### On the formation energy and mean nearest-neighbour distance of crystals of three elements

For 10 crystals of three elements, formation energy and mean nearest-neighbour distance were calculated with PBE in CP2K and are tabulated below.

```
crystal    structure  formation energy (eV/atom)  mean nearest-neighbour distance (Å)
Na5Li3O4       P-43m                     -1.3012                                 2.29
TaMo3C4        Pm-3m                     -0.0977                                 2.20
ZrGeO4         I-4m2                     -2.3936                                 1.96
ZrSn3O8           P2                     -1.9051                                 2.07
AuPd2Sn        P-6m2                     -0.1314                                 2.77
AlNi2Sb       Pmn2_1                     -0.2492                                 2.48
SiSn3O8         Cmmm                     -1.6356                                 1.93
TaMoO4       P-42_1m                     -2.2814                                 1.99
Co4NiSi10       Immm                     -0.3867                                 2.31
Si2Ge3Sn5         Cm                      0.0925                                 2.60
```

The mean nearest-neighbour distance spans from 1.93 Å for SiSn3O8 to 2.77 Å for AuPd2Sn. Crystals whose formation energy is higher tend to have a larger mean nearest-neighbour distance as well. One case against the tendency is TaMo3C4 versus AlNi2Sb: formation energy -0.0977 eV/atom against -0.2492 eV/atom, but mean nearest-neighbour distance 2.20 Å against 2.48 Å, so the mean nearest-neighbour distance of TaMo3C4 is smaller.